Using SIESTA with PBE, the maximum atomic spin moments were calculated for 8 crystals that contain cobalt. The table below shows what came out. These calculations did not relax the structures themselves. The structures had already been relaxed with PBEsol. The mean atomic mass is given for reference. It follows from the formula and is not something the calculations produce.

| crystal | structure | mean atomic mass (u) | max. spin moment of an atom (μB) |
|---|---|---|---|
| YCoNi | Imma | 68.84 | 0.901 |
| FeCoB2 | Pmn2_1 | 34.10 | 1.259 |
| Fe2CoMo3B3 | Amm2 | 54.54 | 1.327 |
| Co2PdPt | C2/m | 104.84 | 1.860 |
| SrCoO3 | cubic perovskite | 38.91 | 1.909 |
| Fe15Co | Pm-3m | 56.04 | 2.301 |
| CoNiO2 | C2/m | 37.41 | 2.306 |
| MnFeCoNi5 | Pmm2 | 57.90 | 3.017 |

If we compare the maximum atomic spin moment with the mean atomic mass, no clear pattern appears. Knowing one of them here does not tell us much about the other. The crystal with the largest maximum atomic spin moment is MnFeCoNi5 (3.017 μB), and the one with the smallest maximum atomic spin moment is YCoNi (0.901 μB).